The table below lists formation energy, minimum direct gap, elastic constant C44 and Poisson's ratio for 8 crystals of two elements, calculated with PBE in Quantum ESPRESSO.

```
crystal     structure  formation energy (eV/atom)  minimum direct gap (eV)  C44 (GPa)  Poisson's ratio
SnC7            P-43m                       1.319                      1.5      208.7            0.203
SiGe3           P-4m2                       0.017                      0.4       62.0            0.194
MgTe        rock salt                      -0.814                      2.1       30.1            0.225
Rb2S     antifluorite                      -1.024                      2.3        6.2            0.293
SrTe2            Pa-3                      -1.052                      1.7        5.1            0.381
KCl         rock salt                      -1.997                      5.1        6.6            0.264
MgO         rock salt                      -2.693                      4.5      141.2            0.189
HfO2           rutile                      -3.525                      3.9      102.2            0.290
```

The elastic constant C44 is highest for SnC7, with 208.7 GPa, and lowest for SrTe2, with 5.1 GPa. Crystals with a higher elastic constant C44 tend to have a lower Poisson's ratio, though not in every case. The tendency does not hold for HfO2 and MgTe. Although HfO2 has the higher elastic constant C44, 102.2 GPa compared with 30.1 GPa, its Poisson's ratio of 0.290 is higher than the 0.225 of MgTe.